**Table: effective hole mass and band gap for crystals of four elements**

Runs with PBEsol+U in VASP give the effective hole mass and band gap of 14 crystals of four elements shown below. Unlike the other values, the mean atomic mass follows directly from the formula.

| crystal | structure | hole mass (mₑ) | band gap (eV) | mean atomic mass (u) |
|---|---|---|---|---|
| NaTi2BiO6 | R3 | 2.10 | 2.7 | 42.4 |
| HfTiSi2O8 | Immm | 1.68 | 1.6 | 34.2 |
| ZrHfSi2O8 | Immm | 1.66 | 1.6 | 37.8 |
| Al2CuAuS4 | I-4 | 0.79 | 1.6 | 55.3 |
| TiZnSb2S6 | R3 | 0.60 | 0.7 | 54.9 |
| TiCdSb2S6 | R3 | 0.60 | 0.8 | 59.6 |
| CaTiSb2S6 | R3 | 0.55 | 0.7 | 52.4 |
| Mg2AlCuTe4 | I-42m | 0.33 | 1.7 | 81.2 |
| Ba3ZnP2O | P4/mmm | 0.31 | 0.4 | 79.3 |
| ZnAlPSe | R3m | 0.31 | 2.0 | 50.6 |
| Zn2AlCuTe4 | I-42m | 0.29 | 1.5 | 91.5 |
| GaCuSeS | Cc | 0.26 | 0.9 | 61.1 |
| SrEuMg4Sb4 | P2/m | 0.20 | 0.6 | 82.4 |
| ZnSiSbAs | I2_12_12_1 | 0.10 | 0.4 | 72.5 |

As a rule, where the effective hole mass is larger, the mean atomic mass is lower. Exceptions exist, among them TiCdSb2S6 and ZnAlPSe. The effective hole mass of TiCdSb2S6 is larger (0.60 mₑ versus 0.31 mₑ), while its mean atomic mass is higher (59.6 u versus 50.6 u). Averaged over the 4 crystals that contain oxygen, the effective hole mass is 1.44 mₑ. The others average 0.40 mₑ.